This covers 10 crystals that contain carbon. For each one the table gives Poisson's ratio, Debye temperature, longitudinal speed of sound and mean nearest-neighbour distance, calculated with PET-OMAD-S in UPET.

```
crystal   structure  Poisson's ratio  elastic Debye temperature (K)  longitudinal speed of sound (km/s)  mean nearest-neighbour distance (Å)
Y3PbC         Pm-3m           0.1836                          346.1                                 4.8                                 2.63
VWAsC           R3m           0.3496                          368.3                                 5.3                                 2.21
Hf4CN3        Pm-3m           0.2316                          512.4                                 5.9                                 2.26
TaNbC2         C2/c           0.2865                          536.0                                 6.6                                 2.21
NbSiC2         P3m1           0.3427                          540.6                                 7.6                                 1.96
Si10GeC          Cm           0.2529                          565.5                                 7.9                                 2.20
Nb3VC2N2        R3m           0.3068                          622.7                                 7.7                                 2.15
Ti2NbCN2       P3m1           0.2458                          773.0                                 8.7                                 2.12
V3B2C          Amm2           0.2675                          778.7                                 8.8                                 1.87
SrZrB4C4       P4/m           0.2100                          811.4                                 8.8                                 1.75
```

Of all these crystals, Y3PbC has the largest mean nearest-neighbour distance and SrZrB4C4 the smallest. The values are 2.63 Å and 1.75 Å. If you sort by Debye temperature, the mean nearest-neighbour distance mostly drops as you go. A higher Debye temperature tends to mean a smaller mean nearest-neighbour distance. It doesn't hold for every pair. Nb3VC2N2 has a Debye temperature of 622.7 K and NbSiC2 one of 540.6 K. Still, the mean nearest-neighbour distance of Nb3VC2N2 (2.15 Å) is larger than that of NbSiC2 (1.96 Å).